Below are the volume per atom, density and formation energy of 9 crystals that contain aluminium. All values come from PBE calculations run in Quantum ESPRESSO.

```
crystal       structure  volume per atom (Å³)  density (g/cm³)  formation energy (eV/atom)
VAl3O6               R3                  9.21              4.1                       -2.73
ScAl2InN4           R3m                 10.35              5.4                       -0.89
MgAlGaO4            R3m                 10.64              4.1                       -2.34
La3TiAl2O9       P4/mmm                 11.59              6.3                       -3.22
Ti8Al2C3N3         P3m1                 11.75              4.5                       -1.16
YScAlGaN4            Cm                 12.04              4.9                       -1.07
TiAl4Mo            P2/m                 15.56              4.5                       -0.31
LaZn2Al2          P-3m1                 22.77              4.7                       -0.13
Al2In3Sb3As2       Imm2                 31.00              4.9                       -0.18
```

A higher formation energy is, as a rule, accompanied by a larger volume per atom. Compare ScAl2InN4 and La3TiAl2O9: the formation energy is -0.89 eV/atom for ScAl2InN4 and -3.22 eV/atom for La3TiAl2O9, while the volume per atom is 10.35 Å³ and 11.59 Å³. So the crystal with the higher formation energy here has the smaller volume per atom. At 31.00 Å³, the volume per atom of Al2In3Sb3As2 is the largest in the table. The smallest is that of VAl3O6, at 9.21 Å³. Volumes from PBE are usually a little larger than measured ones, so the densities are slightly too low.